The table lists the surface energy and mean nearest-neighbour distance of 14 films that contain selenium, calculated at the SevenNet-l3i5 level with SevenNet.

```json
[
  {"crystal": "Na4SeS(101)", "crystal structure": "P4/mmm", "film": "7.7 Å", "surface energy (J/m²)": 0.19, "mean nearest-neighbour distance (Å)": 2.8736},
  {"crystal": "SnPbSe2(11-20)", "crystal structure": "R-3m", "film": "8.7 Å", "surface energy (J/m²)": 0.19, "mean nearest-neighbour distance (Å)": 2.8188},
  {"crystal": "CuSe2(100)", "crystal structure": "Pnnm", "film": "7.5 Å", "surface energy (J/m²)": 0.22, "mean nearest-neighbour distance (Å)": 2.3925},
  {"crystal": "PdTeSe(001)", "crystal structure": "C2/m", "film": "17.3 Å", "surface energy (J/m²)": 0.23, "mean nearest-neighbour distance (Å)": 2.5878},
  {"crystal": "GaMo4Se8(001)", "crystal structure": "F-43m", "film": "5.1 Å", "surface energy (J/m²)": 0.24, "mean nearest-neighbour distance (Å)": 2.4878},
  {"crystal": "Cd3TeSeS(010)", "crystal structure": "Cm", "film": "8.8 Å", "surface energy (J/m²)": 0.24, "mean nearest-neighbour distance (Å)": 2.5937},
  {"crystal": "Ge5Te3SeS(010)", "crystal structure": "Cm", "film": "6.2 Å", "surface energy (J/m²)": 0.30, "mean nearest-neighbour distance (Å)": 2.5636},
  {"crystal": "MgZn2Se3(11-20)", "crystal structure": "P3m1", "film": "4.1 Å", "surface energy (J/m²)": 0.30, "mean nearest-neighbour distance (Å)": 2.4164},
  {"crystal": "Pb7Se2S5(010)", "crystal structure": "C2/m", "film": "8.5 Å", "surface energy (J/m²)": 0.31, "mean nearest-neighbour distance (Å)": 2.7589},
  {"crystal": "Zn5TeSe4(100)", "crystal structure": "I-4m2", "film": "8.1 Å", "surface energy (J/m²)": 0.31, "mean nearest-neighbour distance (Å)": 2.4569},
  {"crystal": "ZnSe(110)", "crystal structure": "zinc blende", "film": "6.0 Å", "surface energy (J/m²)": 0.39, "mean nearest-neighbour distance (Å)": 2.4321},
  {"crystal": "ThSeO(100)", "crystal structure": "P4/nmm", "film": "4.0 Å", "surface energy (J/m²)": 0.48, "mean nearest-neighbour distance (Å)": 2.5353},
  {"crystal": "ZrSe2(100)", "crystal structure": "Pca2_1", "film": "13.3 Å", "surface energy (J/m²)": 0.66, "mean nearest-neighbour distance (Å)": 2.6338},
  {"crystal": "SrSe(110)", "crystal structure": "rock salt", "film": "6.6 Å", "surface energy (J/m²)": 0.75, "mean nearest-neighbour distance (Å)": 3.0798}
]
```

The present results reveal no clear association between mean nearest-neighbour distance and surface energy.